Calculated surface energy and work function for films with (100) faces

The surface energy and work function given here for 14 films with (100) faces were obtained by calculation, using PBEsol as implemented in Quantum ESPRESSO 7.5.

| crystal | crystal structure | film | surface energy (J/m²) | work function (eV) |
|---|---|---|---|---|
| Hf2TiN3(100) | C2/m | 13.2 Å | 1.8 | 2.591 |
| Ba2Ni5Ge4(100) | C2/m | 5.4 Å | 1.1 | 3.121 |
| Ti5NbN6(100) | C2/m | 9.0 Å | 2.8 | 3.336 |
| Y2AlSi2(100) | Immm | 8.1 Å | 1.6 | 3.689 |
| Zr5CN4(100) | C2/m | 14.0 Å | 2.8 | 3.732 |
| ZrGeSb(100) | P4/nmm | 5.7 Å | 1.6 | 4.178 |
| Zr4As4C(100) | I4/mmm | 7.0 Å | 0.8 | 4.214 |
| CoB(100) | Pnma | 12.7 Å | 3.5 | 4.431 |
| VNi2(100) | Immm | 6.2 Å | 3.0 | 4.496 |
| CdAg3(100) | Pnnm | 7.5 Å | 1.0 | 4.545 |
| NiGe(100) | Pnma | 10.7 Å | 2.0 | 4.724 |
| InPd3(100) | I4/mmm | 8.2 Å | 1.6 | 4.743 |
| NiSi(100) | Pnma | 5.1 Å | 2.4 | 4.923 |
| RuPbO4(100) | P-42_1m | 7.1 Å | 0.5 | 5.311 |

Knowing the work function of a crystal in this set does not tell you much about its surface energy.